The mean nearest-neighbour distance and formation energy of crystals that contain lithium

Here I collect 7 crystals that contain lithium and give their mean nearest-neighbour distance and formation energy, each calculated with MACE-MPA-0 using MACE.

```
crystal         structure  mean nearest-neighbour distance (Å)  formation energy (eV/atom)
LiZnAl4Fe2Ni4          Pm                                2.468                      −0.366
Li2TiGeO5          P4/nmm                                1.828                      −2.480
Li5NCl2              P2/m                                2.180                      −1.132
Li9Ge4           P6_3/mmc                                2.612                      −0.353
Li2Al2SiGe3O12         P1                                1.765                      −2.412
LiCl            rock salt                                2.592                      −1.909
NaLiTaNbO6             C2                                2.019                      −2.679
```

As a tendency, the mean nearest-neighbour distance and the formation energy rise together in this table. The tendency does not hold for NaLiTaNbO6 and Li2Al2SiGe3O12. The mean nearest-neighbour distance of NaLiTaNbO6 is 2.019 Å and that of Li2Al2SiGe3O12 is 1.765 Å, but the formation energy of NaLiTaNbO6, −2.679 eV/atom, is lower than the −2.412 eV/atom of Li2Al2SiGe3O12.

A similar mean nearest-neighbour distance does not guarantee a similar formation energy. Li9Ge4 has 2.612 Å and LiCl has 2.592 Å, but their formation energies are −0.353 eV/atom and −1.909 eV/atom. The formation energy ranges from −2.679 eV/atom for NaLiTaNbO6 to −0.353 eV/atom for Li9Ge4. The mean formation energy is −2.524 eV/atom for the 3 crystals that contain oxygen and −0.940 eV/atom for all other crystals here.